## Crystals that contain silicon: density, volume per atom and minimum direct gap

The table lists the density, volume per atom and minimum direct gap of 8 crystals that contain silicon, calculated with TPSS in VASP 6.6.1. The mean atomic mass is not a calculated result but follows from the formula.

| crystal | structure | mean atomic mass (u) | density (g/cm³) | volume per atom (Å³) | minimum direct gap (eV) |
|---|---|---|---|---|---|
| Si7Sn | P-43m | 39.4 | 2.988 | 21.9 | 0.23 |
| SiGe | zinc blende | 50.4 | 3.827 | 21.8 | 1.62 |
| SnSiO4 | Imm2 | 35.1 | 2.700 | 21.6 | 2.97 |
| Si2Ge | C2/m | 42.9 | 3.351 | 21.3 | 1.11 |
| Si5Ge | I-4m2 | 35.5 | 2.842 | 20.7 | 0.66 |
| Si3Ge | P3m1 | 39.2 | 3.156 | 20.6 | 0.82 |
| SiSn3C4 | P-43m | 54.0 | 6.117 | 14.7 | 1.63 |
| SiO2 | P6_222 | 20.0 | 2.379 | 14.0 | 6.14 |

Where the density is higher, the mean atomic mass is usually higher as well. The tendency does not hold for Si3Ge and Si7Sn. Although Si3Ge has the higher density, 3.156 g/cm³ compared with 2.988 g/cm³, its mean atomic mass of 39.2 u is lower than the 39.4 u of Si7Sn. Si7Sn is the less dense of the two, although its atoms are heavier than those of Si3Ge. The reason is the volume per atom, which is 21.9 Å³ for Si7Sn against 20.6 Å³ for Si3Ge.